## Computed band gaps for crystals of space group Fm-3m

For 7 crystals of space group Fm-3m, we calculated the band gaps with revPBE, using GPAW, and the results are collected in the table below. Before these calculations, the structures had been relaxed with r2SCAN. The mean atomic mass is included for reference and is obtained from the formula alone, not from the calculations.

\begin{tabular}{lrr}
\hline
crystal & mean atomic mass (u) & band gap (eV) \\
\hline
WPb3S6 & 99.78 & 0.0 \\
Mg3WS6 & 44.91 & 0.0 \\
Cs2SnI6 & 127.33 & 0.3 \\
Cs2AgBiBr6 & 106.21 & 1.3 \\
BaSrTi2O6 & 41.67 & 1.9 \\
Ba2YTaO6 & 64.05 & 3.5 \\
Cs2NaYCl6 & 59.04 & 5.2 \\
\hline
\end{tabular}

No clear connection between the mean atomic mass and the band gap emerges from these values.